## Calculated values of volume per atom and density for crystals that contain silicon

For 10 crystals that contain silicon, I calculated the volume per atom and density with PBEsol as implemented in the unnamed plane-wave code. The results are collected in the following table.

```json
[
  {"crystal": "CaCo2Si4O12", "structure": "C2", "volume per atom (Å³)": 11.2, "density (g/cm³)": 3.61},
  {"crystal": "Si6GeSn3", "structure": "R3m", "volume per atom (Å³)": 24.3, "density (g/cm³)": 4.08},
  {"crystal": "SiGeSn", "structure": "P3m1", "volume per atom (Å³)": 25.6, "density (g/cm³)": 4.75},
  {"crystal": "SiGe6C5", "structure": "Cm", "volume per atom (Å³)": 13.2, "density (g/cm³)": 5.49},
  {"crystal": "ZrTi3Mo4Si8", "structure": "C2", "volume per atom (Å³)": 15.0, "density (g/cm³)": 5.85},
  {"crystal": "SiGe2SnO8", "structure": "Cmmm", "volume per atom (Å³)": 9.7, "density (g/cm³)": 6.02},
  {"crystal": "Zr3Si3Sb8", "structure": "P-6", "volume per atom (Å³)": 23.4, "density (g/cm³)": 6.76},
  {"crystal": "RhSi", "structure": "Pnma", "volume per atom (Å³)": 13.5, "density (g/cm³)": 8.06},
  {"crystal": "Rh2SiGe", "structure": "Pmc2_1", "volume per atom (Å³)": 14.1, "density (g/cm³)": 9.00},
  {"crystal": "Ir5Si3Ge2", "structure": "P4/mmm", "volume per atom (Å³)": 13.7, "density (g/cm³)": 14.46}
]
```

For these crystals, knowing the density says little about the volume per atom. Throughout, the density follows from the mean atomic mass and the volume per atom: dividing the first (in u) by the second (in Å³) and multiplying by 1.6605 gives g/cm³. I find a mean volume per atom of 19.9 Å³ for the 3 crystals that contain tin, and 14.9 Å³ for the rest. In this set, the volume per atom is largest for SiGeSn and smallest for SiGe2SnO8.